This entry records quasiparticle mass enhancement, maximum instantaneous d-shell moment and Sommerfeld coefficient of 12 crystals that contain copper. The values were calculated with PBEsol+DMFT, using w2dynamics. Relaxation of the structures had been done with r2SCAN, ahead of the calculations listed here. The DMFT results are for the paramagnetic state at 600 K. The mean atomic mass came from the formula, not from the calculations.

| crystal | structure | mass enhancement | mean atomic mass (u) | max. instantaneous moment of a d shell (μB) | Sommerfeld coefficient γ (mJ/(K²·mol of atoms)) |
|---|---|---|---|---|---|
| BaCuO2 | P4/mmm | 1.22 | 58.22 | 0.67 | 0.498 |
| Al2NiCu | Heusler | 1.06 | 44.05 | 0.91 | 0.556 |
| TiCu4Pt | F-43m | 1.05 | 82.86 | 1.64 | 0.676 |
| Al4Ni3Cu | Cmmm | 1.12 | 43.44 | 0.92 | 0.714 |
| InNiCu2 | P4/mmm | 1.24 | 75.15 | 0.95 | 1.394 |
| Al2CuRu | Cmme | 1.14 | 54.64 | 1.39 | 1.447 |
| In8CoCuPd2 | I4/mmm | 1.22 | 104.49 | 1.41 | 1.476 |
| CuPtMo2 | Pmm2 | 1.10 | 112.63 | 1.76 | 1.607 |
| TiCu | P4/nmm | 1.13 | 55.71 | 1.67 | 1.695 |
| Al2Ni2Cu3Pt3 | Pm | 1.80 | 94.72 | 1.04 | 2.722 |
| CoCu3 | Cu3Au type | 5.26 | 62.39 | 1.77 | 2.803 |
| NiCuO2 | R-3m | 3.68 | 38.56 | 1.67 | 9.089 |

The largest maximum instantaneous d-shell moment was found for CoCu3, at 1.77 μB. The smallest maximum instantaneous d-shell moment was that of BaCuO2, at 0.67 μB. On the whole, a larger maximum instantaneous d-shell moment went with a larger Sommerfeld coefficient in this table.

The comparison of TiCu4Pt with Al2Ni2Cu3Pt3 ran the other way. With 1.64 μB against 1.04 μB, TiCu4Pt had the larger maximum instantaneous d-shell moment, yet its Sommerfeld coefficient of 0.676 mJ/(K²·mol of atoms) was smaller than the 2.722 mJ/(K²·mol of atoms) of Al2Ni2Cu3Pt3. The 4 crystals that contain aluminium had a mean maximum instantaneous d-shell moment of 1.06 μB, the others one of 1.44 μB.